**Calculated density, formation energy and volume per atom for crystals of space group P4/mmm that contain molybdenum**

The density, formation energy and volume per atom tabulated here were calculated for 14 crystals of space group P4/mmm that contain molybdenum. The calculations used PET-OMat-S and were run in UPET.

\begin{tabular}{lrrr}
\hline
crystal & density (g/cm³) & formation energy (eV/atom) & volume per atom (Å³) \\
\hline
Mo2SiN & 7.439 & 0.444 & 13.058 \\
CoNiMo2 & 9.691 & 0.183 & 13.260 \\
Nb2NiWMo4 & 10.615 & 0.074 & 15.881 \\
WMoN2 & 12.351 & 0.024 & 10.345 \\
Co6WMo & 11.405 & -0.026 & 11.527 \\
PtWMo2 & 15.117 & -0.068 & 15.675 \\
Nb5WMo4 & 10.101 & -0.078 & 16.968 \\
FeCoPtMo & 12.518 & -0.115 & 13.458 \\
TiTa4Mo5 & 12.474 & -0.147 & 16.659 \\
TiRu2Mo & 9.755 & -0.272 & 14.722 \\
NbMo3N4 & 8.702 & -0.316 & 10.419 \\
Ti2VMoSi8 & 4.701 & -0.413 & 13.756 \\
Nb2MoN3 & 8.259 & -0.651 & 10.849 \\
Ba2CeMoS6 & 4.443 & -1.397 & 26.279 \\
\hline
\end{tabular}

The largest volume per atom in the table belongs to Ba2CeMoS6 (26.279 Å³). The smallest volume per atom belongs to WMoN2 (10.345 Å³). The formation energy and the volume per atom do not appear to be related in any consistent way here. A mean volume per atom of 11.168 Å³ is found for the 4 crystals that contain nitrogen, and one of 15.819 Å³ for those that do not. It should be borne in mind that some of these crystals exist only on paper, as calculations such as these cannot establish whether each can be made.